Density and lattice parameter a of 7 crystals with the cubic perovskite structure, from PBE calculations in VASP. The mean atomic mass is not calculated but taken from the formula.

| crystal | density (g/cm³) | mean atomic mass (u) | a (Å) |
|---|---|---|---|
| NaBeF3 | 3.27 | 18 | 3.561 |
| KTaO3 | 6.81 | 54 | 4.028 |
| MnIrB3 | 6.86 | 56 | 4.074 |
| NbAlF3 | 3.76 | 35 | 4.277 |
| CrBiF3 | 5.19 | 64 | 4.667 |
| MgWSe3 | 6.63 | 89 | 4.812 |
| LaHfSb3 | 5.72 | 137 | 5.829 |

Lattice parameter a ranges from 3.561 Å for NaBeF3 to 5.829 Å for LaHfSb3. Mostly, a crystal with a higher mean atomic mass also has a larger lattice parameter a. An exception is KTaO3: its mean atomic mass is higher than that of NbAlF3 (54 u against 35 u), yet its lattice parameter a is smaller (4.028 Å against 4.277 Å).